# Calculated volume per atom, band gap, density and formation energy of crystals that contain fluorine

We calculated the volume per atom, band gap, density and formation energy of 6 crystals that contain fluorine at the revPBE+D3(BJ) level with CP2K. The values are listed in the table below.

\begin{tabular}{lrrrr}
\hline
crystal & volume per atom (Å³) & band gap (eV) & density (g/cm³) & formation energy (eV/atom) \\
\hline
MgF2 (Pa-3) & 10.6 & 6.78 & 3.25 & -3.3910 \\
Zn3CdF8 (C2/m) & 13.0 & 3.18 & 4.89 & -2.1392 \\
MgF2 (Imma) & 19.6 & 6.43 & 1.76 & -3.2077 \\
MgF2 (fluorite) & 10.5 & 6.32 & 3.28 & -3.3219 \\
Mg3CdF8 (C2/m) & 12.6 & 5.17 & 3.70 & -3.0631 \\
MgF2 (rutile) & 11.5 & 6.84 & 2.99 & -3.4178 \\
\hline
\end{tabular}

The formation energy ranges from -3.4178 eV/atom for MgF2 (rutile) to -2.1392 eV/atom for Zn3CdF8. As a rule, though not in every case, the formation energy is lower for crystals whose band gap is larger. The trend does not hold for MgF2 (Imma) and MgF2 (fluorite). The band gap is larger for MgF2 (Imma) (6.43 eV) than for MgF2 (fluorite) (6.32 eV), but the formation energy of MgF2 (Imma), -3.2077 eV/atom, is higher than the -3.3219 eV/atom of MgF2 (fluorite).